Computed band gaps of crystals that contain lutetium

We run VASP with AM05 on 8 crystals that contain lutetium and report their calculated band gaps in the table. Before these calculations, we relax the crystal structures with PBEsol. The column for mean atomic mass follows directly from each formula and involves no calculation of the crystal.

\begin{tabular}{lrrr}
\hline
crystal & structure & mean atomic mass (u) & band gap (eV) \\
\hline
LuVCd & I4mm & 112.77 & 0.0 \\
LuInTe2 & I4/mcm & 136.25 & 0.0 \\
LuTlTe2 & I4/mcm & 158.64 & 0.9 \\
Lu4AlGaIn4N10 & Pm & 69.80 & 1.5 \\
CsLuS2 & R-3m & 93.00 & 2.0 \\
Cs3LaLu2S6 & C2/m & 90.00 & 2.2 \\
Cs3La2LuS6 & C2/m & 86.99 & 2.3 \\
LuScSi2O7 & C2 & 35.28 & 4.8 \\
\hline
\end{tabular}

Crystals with a higher mean atomic mass mostly have a smaller band gap. One exception involves Cs3LaLu2S6 and Lu4AlGaIn4N10. The mean atomic mass of Cs3LaLu2S6 is higher (90.00 u against 69.80 u), but its band gap is larger (2.2 eV against 1.5 eV). As is usual for AM05, the calculated band gaps tend to fall below measured values. These results leave open whether all of the crystals can be made. Several exist only on paper.